In this exercise we look at 11 crystals that contain zinc. Their Fermi velocity, band gap and Young's modulus were calculated with LDA, using VASP, and are listed in the table. One column is not a calculated result: the mean atomic mass, which is fixed by the formula.

| crystal | mean Fermi velocity (×10⁵ m/s) | mean atomic mass (u) | band gap (eV) | Young's modulus (GPa) |
|---|---|---|---|---|
| Li3Zn (Fm-3m) | 7.48 | 22 | 0.000 | 28.0 |
| LiZn (Fd-3m) | 10.27 | 36 | 0.000 | 84.2 |
| Zn2Si (antifluorite) | 10.21 | 53 | 0.000 | 64.2 |
| MnZn (CsCl type) | 2.70 | 60 | 0.000 | 129.0 |
| MnZn2Ni (P4/mmm) | 3.79 | 61 | 0.000 | 147.5 |
| VZn3 (Cu3Au type) | 3.81 | 62 | 0.000 | 204.8 |
| NbZn3 (Cu3Au type) | 5.64 | 72 | 0.000 | 215.8 |
| Zn2PdRu (Pmm2) | 3.69 | 85 | 0.000 | 197.2 |
| HfZn3 (Cu3Au type) | 4.92 | 94 | 0.000 | 140.9 |
| ZnAg3 (Cmmm) | 11.34 | 97 | 0.000 | 96.0 |
| ZnPt3 (Cu3Au type) | 4.62 | 163 | 0.000 | 230.6 |

- A higher Young's modulus mostly goes with a higher mean atomic mass in this table.
- The tendency does not hold for VZn3 and ZnAg3: VZn3 has the higher Young's modulus, 204.8 GPa against 96.0 GPa, but a lower mean atomic mass, 62 u against 97 u.
- ZnPt3 has the highest Young's modulus in the table, 230.6 GPa, and Li3Zn the lowest, 28.0 GPa.